Table of work function and density of states near the Fermi level for films that contain zirconium

This table lists the work function and density of states near the Fermi level of 16 films that contain zirconium, as calculated with PBE in CP2K.

| crystal | crystal structure | film | work function (eV) | DOS within 0.2 eV of the Fermi level (states/eV per atom) |
|---|---|---|---|---|
| YZr3(10-11) | – | 10 Å, Y at the surface | 3.43 | 1.3 |
| Zr2Zn(101) | I4/mmm | 15.8 Å | 3.36 | 1.1 |
| Zr2Ag(001) | I4/mmm | 18.2 Å | 3.80 | 1.1 |
| Zr2TiTaSi4(100) | – | 7 Å, Ta at the surface | 3.93 | 0.7 |
| ZrNbN2(11-20) | P-6m2 | 6.1 Å | 3.68 | 0.5 |
| Zr2TiNiSi4(100) | – | 8 Å, Ni at the surface | 4.09 | 0.5 |
| ZrNb2N3(11-20) | – | 9 Å, Zr at the surface | 3.53 | 0.5 |
| ZrTi2N3(10-10) | P-3m1 | 10.7 Å | 3.97 | 0.5 |
| ZrTi4N5(001) | I4/m | 8.7 Å | 2.63 | 0.5 |
| Zr3Pt2Si5(010) | – | 10 Å, Pt at the surface | 5.11 | 0.5 |
| ZrTaCN(11-20) | R3m | 8.0 Å | 3.42 | 0.4 |
| ZrTa3C4(010) | P2_1/m | 8.0 Å | 3.81 | 0.4 |
| ZrTa4C5(010) | Immm | 6.8 Å | 3.50 | 0.3 |
| Zr3Ti2VC6(010) | C2/m | 9.6 Å | 3.17 | 0.3 |
| Zr3CN2(001) | I4/mmm | 13.8 Å | 2.50 | 0.3 |
| ZrTiC2(001) | – | 9 Å, Ti at the surface | 4.71 | 0.2 |

No clear relation between work function and density of states near the Fermi level can be seen in this table. Close in work function (3.43 eV and 3.42 eV), YZr3(10-11) and ZrTaCN(11-20) are clearly apart in density of states near the Fermi level (1.3 states/eV per atom and 0.4 states/eV per atom). Work function ranges from 2.50 eV for Zr3CN2(001) to 5.11 eV for Zr3Pt2Si5(010).